Below are 14 films that contain oxygen. Their ionisation energy, electron affinity and band gap come from WC calculations carried out in SIESTA 5.4.2. A relaxation with PBEsol preceded these calculations and fixed the structures.

| crystal | crystal structure | film | ionisation energy (eV) | electron affinity (eV) | band gap (eV) |
|---|---|---|---|---|---|
| Sr2TiO4(001) | I4/mmm | 6.3 Å | 3.495 | 1.6 | 1.849 |
| La2SO2(11-20) | P-3m1 | 8.0 Å | 3.937 | 1.5 | 2.477 |
| Mg3Zn2O5(110) | I4/mmm | 8.5 Å | 4.638 | 2.6 | 2.076 |
| Ag2O(111) | Pn-3m | 5.4 Å | 5.385 | 4.6 | 0.765 |
| La2ScInO6(010) | P2_1/c | 11.7 Å | 5.603 | 2.7 | 2.932 |
| LiSiNO(100) | Pca2_1 | 10.4 Å | 6.046 | 2.4 | 3.611 |
| MgZn2O3(100) | Cmc2_1 | 4.9 Å | 6.320 | 3.9 | 2.460 |
| LiIO3(10-10) | P6_3 | 18.7 Å | 6.449 | 3.4 | 3.092 |
| Al2O3(0001) | R-3c | 8.7 Å | 6.795 | 1.8 | 5.032 |
| HfTiO4(100) | C2/m | 18.1 Å | 7.043 | 3.7 | 3.383 |
| ZrTiO4(010) | Pc | 14.9 Å | 7.062 | 4.1 | 2.963 |
| GaPO4(100) | I-4 | 4.9 Å | 8.180 | 5.1 | 3.063 |
| AlHO2(010) | Pnma | 4.3 Å | 8.427 | 4.6 | 3.860 |
| SiO2(0001) | P3_221 | 7.3 Å | 8.557 | 4.9 | 3.684 |

Comparing any two crystals, the one with the higher ionisation energy usually has the larger electron affinity too. Al2O3(0001) and Ag2O(111) go against this tendency: Al2O3(0001) has the higher ionisation energy (6.795 eV against 5.385 eV), yet its electron affinity, 1.8 eV, is smaller than that of Ag2O(111), 4.6 eV. Of all entries, GaPO4(100) has the largest electron affinity (5.1 eV) and La2SO2(11-20) has the smallest (1.5 eV).